### Band gap and lattice parameter a of crystals with the rock-salt structure that contain tellurium

The table lists band gap and lattice parameter a for 6 crystals with the rock-salt structure that contain tellurium. All values were calculated with r2SCAN+D3(BJ) in VASP.

```
crystal  band gap (eV)  a (Å)
AsTe             0.000  5.859
MgTe             0.971  5.901
SrTe             2.102  6.668
CuTe             0.000  5.418
CaTe             1.905  6.344
InTe             0.000  6.188
```

The series MgTe 0.971 eV, CaTe 1.905 eV, SrTe 2.102 eV replaces one element by the next one down its group. Each step raises the band gap. As a rule, the band gap is larger in crystals whose lattice parameter a is larger. The tendency does not hold for every pair. For InTe, the lattice parameter a is larger than for MgTe (6.188 Å and 5.901 Å), but the band gap is smaller (0.000 eV and 0.971 eV).